Using VASP, the band gaps of the 8 crystals of space group Fd-3m collected in this table were computed with LDA. Structural relaxation had been carried out separately with PBEsol, prior to the calculations reported here. Mean atomic masses were obtained from the formulas and are not outputs of the calculations.

```
crystal,band gap (eV),mean atomic mass (u)
La2Hf2O7,4.233,67.89
La2Ti2O7,2.822,44.14
Fe3O4,0.000,33.08
RbOs2O6,0.000,62.44
Ta2Cd2O7,1.954,63.52
La2Zr2O7,3.850,52.02
Mn3O4,0.000,32.69
LiAl,0.000,16.96
```

In La2Ti2O7 2.822 eV, La2Zr2O7 3.850 eV, La2Hf2O7 4.233 eV, only one element changes, moving down its group, and the band gap goes up with each step. Moving to entries with a higher mean atomic mass, one usually finds that the band gap is larger as well. Compared with La2Ti2O7, RbOs2O6 has a higher mean atomic mass (62.44 u vs. 44.14 u) and still a smaller band gap (0.000 eV vs. 2.822 eV), contrary to the trend. A further counterexample is given by Ta2Cd2O7 relative to La2Zr2O7. Here the higher mean atomic mass belongs to Ta2Cd2O7 (63.52 u vs. 52.02 u), and yet Ta2Cd2O7 has a smaller band gap, 1.954 eV as opposed to 3.850 eV. A similar mean atomic mass does not guarantee a similar band gap: RbOs2O6 and Ta2Cd2O7 have 62.44 u and 63.52 u, respectively, but 0.000 eV and 1.954 eV. A mean band gap of 3.635 eV is found for the 3 entries that contain lanthanum, while the remaining entries give 0.391 eV.